Below are rigid-ion Morse values of elastic constant C44, Young's modulus and elastic constant C33 for 11 crystals that contain zirconium, all calculated with LAMMPS 22 Jul 2025.

| crystal | structure | C44 (GPa) | Young's modulus (GPa) | C33 (GPa) |
|---|---|---|---|---|
| ZrO2 | I4_1/amd | 32.17 | 185.90 | 228.0 |
| Sr4ZrO6 | R-3c | 42.37 | 86.41 | 170.7 |
| Ba3Zr2SnO9 | P4/mmm | 87.12 | 253.20 | 333.6 |
| BaSrZr2O6 | I-42m | 77.80 | 243.23 | 387.3 |
| Ca2ZrSnO6 | P4/mmm | 70.59 | 241.07 | 378.2 |
| Ba2SrZrTi2O9 | P-3m1 | 80.36 | 228.28 | 318.1 |
| Sr3ZrTi2O9 | P4/mmm | 99.68 | 254.48 | 312.7 |
| Zr2CoNiO6 | R3 | 47.28 | 158.29 | 214.7 |
| BaSr2Zr3O9 | P4/mmm | 74.28 | 256.38 | 392.0 |
| BaCaZr2O6 | P4/mmm | 65.71 | 248.34 | 400.6 |
| BaSrZrSnO6 | P4/mmm | 82.52 | 244.87 | 326.3 |

In most cases, the higher the elastic constant C33, the higher the Young's modulus. Exceptions exist. One is BaSrZr2O6, whose elastic constant C33 of 387.3 GPa is higher than the 312.7 GPa of Sr3ZrTi2O9, while its Young's modulus of 243.23 GPa is lower than the 254.48 GPa of Sr3ZrTi2O9. BaCaZr2O6 has the highest elastic constant C33 (400.6 GPa) and Sr4ZrO6 the lowest elastic constant C33 (170.7 GPa).